Here I collect 16 crystals of two elements together with their volume per atom, density of states near the Fermi level, formation energy and density. All values come from my own vdW-DF-cx calculations in VASP 6.6.1.

```
crystal,volume per atom (Å³),DOS within 0.2 eV of the Fermi level (states/eV per atom),formation energy (eV/atom),density (g/cm³)
InSe (rock salt),24.85,0.5,-0.453,6.474
MnAl2 (fluorite),16.75,0.8,0.136,3.599
AuPd (R-3m),15.87,0.7,-0.057,15.875
ScBi (rock salt),26.41,0.2,-0.732,7.984
Ti3Cu (Cu3Au type),15.13,1.7,0.009,5.684
CuPd (R-3m),13.23,0.5,-0.085,10.665
FePd (P4/mmm),13.24,0.6,-0.029,10.178
SiSn (rock salt),22.09,0.5,0.261,5.518
NbRu (CsCl type),15.65,1.6,-0.122,10.292
FePd (R-3m),13.30,0.9,0.043,10.126
NbPt2 (Immm),15.64,0.5,-0.739,17.099
WN (WC type),10.14,0.5,-0.318,16.197
AgPd (R-3m),15.55,0.5,-0.057,11.442
BeTe (NiAs type),19.17,0.2,0.041,5.917
FePt (CsCl type),13.76,1.4,-0.011,15.136
SiSn (R-3m),26.98,0.3,0.230,4.517
```

Of the crystals in the table, SiSn (rock salt) has the highest formation energy (0.261 eV/atom) and NbPt2 the lowest (-0.739 eV/atom). Where the formation energy is higher, the density is mostly lower.

Not every pair fits. For FePt and InSe the formation energy is -0.011 eV/atom and -0.453 eV/atom, the density 15.136 g/cm³ and 6.474 g/cm³, so FePt has the higher density in spite of its higher formation energy. Another exception I want to point out is AuPd against ScBi: AuPd has the higher formation energy (-0.057 eV/atom versus -0.732 eV/atom), but its density of 15.875 g/cm³ is higher than the 7.984 g/cm³ of ScBi. A near match in formation energy, -0.732 eV/atom for ScBi and -0.739 eV/atom for NbPt2, does not carry over to the density, which is 7.984 g/cm³ and 17.099 g/cm³.